### The calculated change in volume per atom, substitution energy and distance to the site's neighbours of a set of phosphorus-doped crystals

Here are 12 phosphorus-doped crystals, each with its change in volume per atom, substitution energy and distance to the site's neighbours as calculated using SevenNet-l3i5+D3(BJ) in SevenNet 0.13.0.

| crystal | crystal structure | defect | change in volume (%) | substitution energy (eV) | mean distance to neighbours (Å) |
|---|---|---|---|---|---|
| LuScSi2O7 | C2 | P-doped, cell of 33 atoms | 2.48 | 7.0 | 2.142 |
| SiC | P6_3mc | P-doped, cell of 32 atoms | 3.56 | 1.4 | 2.166 |
| Ga5InN6 | R3 | P-doped, cell of 24 atoms | 4.22 | 1.6 | 2.250 |
| Zn4Be2Se3S3 | Cm | P-doped, cell of 36 atoms | 0.20 | 2.2 | 2.256 |
| Ga3InTeSe3 | P3m1 | P-doped, −0.75% biaxial strain in the (0001) plane, cell of 32 atoms | −1.60 | 0.4 | 2.308 |
| Zn2TeSe | P3m1 | P-doped, cell of 36 atoms | −1.95 | 0.6 | 2.312 |
| Cu6Hg3As4S12 | R3 | P-doped, cell of 25 atoms | 0.09 | 0.8 | 2.323 |
| Ga4Te2SeS | P3m1 | P-doped, cell of 32 atoms | −0.15 | 1.2 | 2.367 |
| Cd2TeSe | P3m1 | P-doped, cell of 36 atoms | −1.54 | 1.0 | 2.506 |
| Ca3GeO | Pm-3m | P-doped, cell of 40 atoms | 4.87 | 6.2 | 2.565 |
| Sn4Se5S3 | Pm | P-doped, cell of 24 atoms | −1.47 | 1.5 | 2.585 |
| GaAgTe2 | I-42d | P-doped, cell of 32 atoms | 0.00 | 1.6 | 2.639 |

On the whole, crystals with a larger change in volume per atom also have a higher substitution energy, though the rule is not strict. The comparison of P-doped Cu6Hg3As4S12 with P-doped Sn4Se5S3 goes against the trend. With 0.09 % to −1.47 %, P-doped Cu6Hg3As4S12 has the larger change in volume per atom, but with 0.8 eV to 1.5 eV, its substitution energy is the lower of the two. The change in volume per atom spans the range from −1.95 % for P-doped Zn2TeSe to 4.87 % for P-doped Ca3GeO. Energies are quoted for neutral defects, with the pure elements serving as the source and sink of atoms.